**Point defects in crystals that contain cadmium: distance to the site's neighbours and change in volume per atom**

Here we list distance to the site's neighbours and change in volume per atom for 19 point defects in crystals that contain cadmium. The calculations used PBEsol and were run in the unnamed code.

```
crystal        crystal structure                                                                defect  mean distance to neighbours (Å)  change in volume (%)
CdHClO                    P6_3mc                                             F-doped, cell of 32 atoms                             1.03                  3.63
MgCdSn2O6                     R3                                            Nb-doped, cell of 40 atoms                             2.02                  0.48
ZnCdO2                    Pmn2_1                                                              12.5% In                             2.09                  0.07
MgZn2CdS4                   P3m1                                            Al-doped, cell of 32 atoms                             2.29                 -0.34
InCd2AgS4                  I-42m                                            Ti-doped, cell of 40 atoms                             2.33                 -0.78
Zn5CdTe6                      Cm                                            As-doped, cell of 24 atoms                             2.41                 -2.21
KCd4P3                      R-3m                      6.25% Ag, −3% biaxial strain in the (0001) plane                             2.41                  0.10
CdSe                    wurtzite                                            Zn-doped, cell of 36 atoms                             2.47                 -1.26
Cd2HgS3                     Imm2  In-doped, −0.75% biaxial strain in the (001) plane, cell of 30 atoms                             2.50                  0.92
Ga4CdSb4Se                   R3m                                            As-doped, cell of 40 atoms                             2.52                 -0.63
CdCu2SiTe4                 I-42m                                            Sb-doped, cell of 32 atoms                             2.59                 -0.11
MgCd3Te4                     R3m                                                              6.25% As                             2.59                 -1.51
CdCu2SnTe2Se2               Fmm2                                            Ag-doped, cell of 32 atoms                             2.65                  1.42
CdSnAs2                    I-42d                                            In-doped, cell of 32 atoms                             2.67                  0.81
CdSnSb2                      R3m                                            Al-doped, cell of 28 atoms                             2.72                 -1.49
Cd4Te3Se                      Pm                                            In-doped, cell of 32 atoms                             2.84                  1.11
CdPbTeS                      R3m                                                                25% As                             2.94                 -2.99
CdCuAgSiTe4                  I-4                                            Bi-doped, cell of 40 atoms                             2.95                  2.45
Sc6InCd                    P-6m2                                             W-doped, cell of 24 atoms                             3.05                 -2.10
```

In this table, the change in volume per atom says little about the distance to the site's neighbours.